This table holds effective electron mass and band gap of 15 crystals that contain oxygen, each computed with vdW-DF-C09 using SIESTA 5.4.2. Relaxation was done separately, with PBE, ahead of these calculations.

| crystal | electron mass (mₑ) | band gap (eV) |
|---|---|---|
| Ba2ZrPbO6 (P4/mmm) | 0.3 | 0.9 |
| MgZn3O4 (P3m1) | 0.2 | 1.2 |
| Ga3InO6 (Cm) | 0.2 | 1.2 |
| AlGaIn2O6 (P-6m2) | 0.2 | 1.5 |
| Ba3Ti2SnO9 (Pmm2) | 0.7 | 1.7 |
| ScAlCu2O4 (P-3m1) | 0.6 | 1.8 |
| YNbO4 (Cmmm) | 0.8 | 2.1 |
| Ba2ZrTiO6 (P4/mmm) | 0.6 | 2.1 |
| Sr4ZrHfTi2O12 (I4/mmm) | 0.6 | 2.3 |
| La2YSc3O9 (P-3m1) | 0.7 | 2.6 |
| CsLiNb2O6 (R3m) | 1.4 | 2.8 |
| AlGaO3 (Cm) | 0.3 | 2.9 |
| Si3SnO8 (R3m) | 0.9 | 3.0 |
| KLaZr2O6 (Imm2) | 1.0 | 3.5 |
| LaYAl2O6 (R32) | 1.3 | 4.5 |

Of all entries, LaYAl2O6 has the largest band gap at 4.5 eV, while Ba2ZrPbO6 has the smallest at 0.9 eV. The effective electron mass and the band gap tend to rise together, with some exceptions. Ba3Ti2SnO9 and AlGaO3 run against this: Ba3Ti2SnO9 has the larger effective electron mass (0.7 mₑ against 0.3 mₑ), yet its band gap is smaller, 1.7 eV against 2.9 eV. Mean band gap: 3.5 eV for the 3 crystals that contain lanthanum, 2.0 eV for the rest.